**Crystals of the WC type: calculated maximum zone-centre phonon frequency without LO shift, Fermi velocity, minimum optical phonon frequency and lattice parameter a**

Listed below are the calculated maximum zone-centre phonon frequency without LO shift, Fermi velocity, minimum optical phonon frequency and lattice parameter a of 9 crystals of the WC type. All values come from PBE calculations carried out in VASP 6.6.1.

| crystal | max. phonon at Γ, no LO shift (cm⁻¹) | mean Fermi velocity (×10⁵ m/s) | min. optical phonon at Γ (cm⁻¹) | a (Å) |
|---|---|---|---|---|
| ZrTe | 198.8 | 2.729 | 197.1 | 3.79 |
| InAg | 139.6 | 11.085 | 64.2 | 3.25 |
| YNb | 143.4 | 2.725 | 61.4 | 3.21 |
| ZrAl | 295.2 | 3.507 | 150.5 | 3.07 |
| HfAl | 291.1 | 3.717 | 149.8 | 3.06 |
| LiHf | 320.8 | 3.683 | 123.6 | 2.96 |
| TiAl | 336.4 | 2.929 | 179.8 | 2.88 |
| CrN | 573.6 | 3.286 | 561.0 | 2.68 |
| NiCu | 269.1 | 3.275 | 113.6 | 2.51 |

The lattice parameter a ranges from 2.51 Å for NiCu to 3.79 Å for ZrTe. On the whole, a larger lattice parameter a goes together with a lower maximum zone-centre phonon frequency without LO shift in this table. The tendency does not hold for every pair. For LiHf, the lattice parameter a is larger than for NiCu (2.96 Å and 2.51 Å), but the maximum zone-centre phonon frequency without LO shift is higher (320.8 cm⁻¹ and 269.1 cm⁻¹). The series TiAl 2.88 Å, ZrAl 3.07 Å, HfAl 3.06 Å exchanges one element for the next member of its group, but the lattice parameter a does not change monotonically along it.